This table contains calculated values of band gap, ionisation energy and electron affinity for 16 films that contain strontium. The calculations used HSE06 and were carried out in VASP. Structures used in these calculations had been relaxed with PBE.

| crystal | crystal structure | film | band gap (eV) | ionisation energy (eV) | electron affinity (eV) |
|---|---|---|---|---|---|
| Cs5Sr2BiSb2(100) | I4mm | 12.0 Å | 0.47 | 2.3 | 1.82 |
| Sr3Ca6BiSb2P3(110) | – | 9 Å, Sb at the surface | 0.82 | 3.8 | 2.99 |
| Sr4N2ClF(11-20) | – | 8 Å, Cl at the surface | 1.41 | 2.9 | 1.52 |
| SrZn2As2(11-20) | P-3m1 | 8.5 Å | 1.47 | 4.3 | 2.79 |
| SrMg2N2(11-20) | P-3m1 | 7.3 Å | 1.49 | 3.9 | 2.40 |
| Sr4BrN2F(11-20) | – | 8 Å, Br at the surface | 1.50 | 3.2 | 1.73 |
| SrBiBrO2(100) | Cmcm | 8.8 Å | 2.35 | 6.5 | 4.16 |
| SrCaTeS(11-20) | R3m | 11.0 Å | 2.44 | 4.7 | 2.27 |
| SrH2(111) | – | 10 Å, H at the surface | 2.59 | 4.8 | 2.17 |
| SrMgTeSe(11-20) | R3m | 4.3 Å | 2.86 | 5.3 | 2.42 |
| Sr2H3I(11-20) | P-3m1 | 10.6 Å | 3.09 | 4.1 | 1.05 |
| SrO(001) | rock salt | 13.0 Å | 3.42 | 4.6 | 1.13 |
| SrSb2O6(11-20) | P-31m | 8.0 Å | 3.46 | 8.3 | 4.85 |
| SrCeO3(11-20) | P3m1 | 7.7 Å | 3.63 | 5.2 | 1.60 |
| SrCO3(001) | Pnma | 12.7 Å | 4.93 | 5.8 | 0.85 |
| SrF2(111) | – | 10 Å, F at the surface | 8.10 | 9.2 | 1.14 |

On the whole, band gap follows ionisation energy. Entries with a higher ionisation energy mostly show a larger band gap. The tendency does not hold for SrBiBrO2(100) compared with SrO(001). Although the ionisation energy of SrBiBrO2(100) is higher (6.5 eV against 4.6 eV), its band gap, 2.35 eV, is smaller than the 3.42 eV of SrO(001).

The comparison of SrCaTeS(11-20) with Sr2H3I(11-20) gives a further deviation. Although the ionisation energy of SrCaTeS(11-20) is higher (4.7 eV against 4.1 eV), the band gap of SrCaTeS(11-20) is smaller (2.44 eV against 3.09 eV). The 3 crystals that contain bismuth have a mean band gap of 1.21 eV. The others have a mean of 3.11 eV.